Reading a table of crystals of space group P3m1: minimum optical phonon frequency and shear modulus

Consider the following 10 crystals of space group P3m1. Their minimum optical phonon frequency and shear modulus were calculated using SevenNet at the SevenNet-l3i5+D3(BJ) level, and the results are given in the table.

| crystal | min. optical phonon at Γ (cm⁻¹) | shear modulus (GPa) |
|---|---|---|
| CaPb2I6 | 10.97 | 6 |
| Al4Te2SeS | 16.55 | 11 |
| GaIn3Se4 | 16.42 | 11 |
| Ga4TeSe3 | 15.44 | 11 |
| Ga3InS4 | 14.72 | 13 |
| BeCd3Te2Se2 | 23.58 | 13 |
| MgHgS2 | 47.83 | 15 |
| TiSn2Se3S3 | 21.68 | 20 |
| Al4BiAs3 | 33.91 | 23 |
| GaAlP2 | 95.92 | 41 |

Crystals with a higher minimum optical phonon frequency tend, on the whole, to have a higher shear modulus as well. Compare Al4Te2SeS with Ga3InS4. The minimum optical phonon frequency of Al4Te2SeS is higher (16.55 cm⁻¹ against 14.72 cm⁻¹), while its shear modulus is lower (11 GPa against 13 GPa). Of the crystals listed, 3 contain aluminium. Their mean shear modulus is 25 GPa, against 13 GPa for the others. The highest shear modulus in the table belongs to GaAlP2, at 41 GPa, and the lowest to CaPb2I6, at 6 GPa.